# Volume per atom and density across a set of crystals that contain fluorine

Calculated values of volume per atom and density for 11 crystals that contain fluorine are collected in the table. The calculations used PET-OMat-S in UPET. Mean atomic masses are taken from the formula and are not results of the calculations.

```
crystal,volume per atom (Å³),mean atomic mass (u),density (g/cm³)
Li3Co4O4F3 (I4/mmm),9.4,26.97,4.8
Li3VF6 (R-3),11.1,18.57,2.8
MgZnF4 (P-42_1m),11.8,27.61,3.9
ZnF2 (rutile),12.2,34.46,4.7
CrF2 (P4_2/mnm),13.4,30.00,3.7
RbCuF3 (cubic perovskite),14.2,41.20,4.8
Na2MnF4 (I4/mmm),15.1,25.27,2.8
InF3 (R-3c),16.2,42.95,4.4
BaCeO2F2 (R3m),16.9,57.91,5.7
BaSrF4 (Pmn2_1),17.3,50.16,4.8
Rb2ClF (Pma2),33.1,56.35,2.8
```

Crystals with a higher mean atomic mass mostly have a larger volume per atom as well, though not without exceptions. Against the trend, the volume per atom of ZnF2 (12.2 Å³) is smaller than that of Na2MnF4 (15.1 Å³), even though the mean atomic mass of ZnF2 is higher, 34.46 u against 25.27 u. With 33.1 Å³, Rb2ClF has the largest volume per atom in the table, while Li3Co4O4F3 has the smallest, 9.4 Å³.